# Computed density, lattice parameter a and formation energy for a set of crystals of space group P-6m2 that contain fluorine

Using VASP 6.6.1 at the r2SCAN level, the density, lattice parameter a and formation energy were computed for 12 crystals of space group P-6m2 that contain fluorine, and the table below reports them. The mean atomic mass is not a calculated result. It follows directly from the chemical formula.

\begin{tabular}{lrrrr}
\hline
crystal & density (g/cm³) & a (Å) & formation energy (eV/atom) & mean atomic mass (u) \\
\hline
KBaGeO3F & 3.527 & 5.94 & -2.3608 & 45.15 \\
RbSrCO3F & 3.589 & 5.30 & -2.6303 & 36.01 \\
KSrCO3F & 3.032 & 5.25 & -2.6243 & 29.39 \\
NaSrCO3F & 2.920 & 5.20 & -2.5110 & 27.09 \\
SrAgCO3F & 4.311 & 5.17 & -2.0180 & 39.21 \\
RbHgCO3F & 5.629 & 5.16 & -1.5793 & 52.15 \\
CsCdCO3F & 4.868 & 5.15 & -1.8519 & 46.33 \\
KHgCO3F & 5.113 & 5.12 & -1.5872 & 45.53 \\
KMnCO3F & 3.153 & 5.00 & -2.0697 & 24.72 \\
KZnCO3F & 3.495 & 4.98 & -1.8706 & 26.21 \\
NaZnCO3F & 3.550 & 4.87 & -1.8871 & 23.91 \\
Zn2PF & 4.505 & 4.06 & -1.0173 & 45.18 \\
\hline
\end{tabular}

In general, a larger lattice parameter a goes along with a lower formation energy in these crystals, with some exceptions. A counterexample appears with RbHgCO3F and NaZnCO3F: with 5.16 Å against 4.87 Å, RbHgCO3F has the larger lattice parameter a, and still its formation energy is higher, at −1.5793 eV/atom compared with −1.8871 eV/atom. The crystals NaSrCO3F and CsCdCO3F have nearly the same lattice parameter a (5.20 Å and 5.15 Å) but clearly different values of formation energy, −2.5110 eV/atom and −1.8519 eV/atom respectively. With one element stepping down its group through NaSrCO3F 5.20 Å, KSrCO3F 5.25 Å, RbSrCO3F 5.30 Å, the lattice parameter a rises from each member to the next.

It should be kept in mind that these results do not show whether the crystals can all be made, as some are purely theoretical.